**Mean nearest-neighbour distance and transverse speed of sound for a set of crystals that contain silicon**

Below are 9 crystals that contain silicon with their mean nearest-neighbour distance and transverse speed of sound, all calculated with SevenNet-l3i5 using SevenNet.

| crystal | structure | mean nearest-neighbour distance (Å) | transverse speed of sound (km/s) |
|---|---|---|---|
| Si3Sn5 | P3m1 | 2.651 | 1.83 |
| Ru2SiGe | Heusler | 2.586 | 1.81 |
| Zn2SiGeAs4 | Ama2 | 2.405 | 2.06 |
| Si11Ge | P3m1 | 2.372 | 4.28 |
| Si2GeC | P-4m2 | 2.071 | 3.47 |
| HfTi2SiO8 | Pmmm | 1.923 | 4.26 |
| ZrSiO4 | Cmmm | 1.869 | 5.02 |
| SnSiO4 | Cmmm | 1.849 | 4.61 |
| SnSiO3 | Cm | 1.807 | 2.61 |

- At 5.02 km/s, the transverse speed of sound of ZrSiO4 is the highest. At 1.81 km/s, that of Ru2SiGe is the lowest.
- As a tendency, the mean nearest-neighbour distance is smaller where the transverse speed of sound is higher.
- The tendency does not hold for Si11Ge against SnSiO3. With a transverse speed of sound of 4.28 km/s against 2.61 km/s, Si11Ge still has a mean nearest-neighbour distance of 2.372 Å, which is larger than the 1.807 Å of SnSiO3.
- The 4 crystals that contain oxygen have a mean transverse speed of sound of 4.12 km/s, the others one of 2.69 km/s.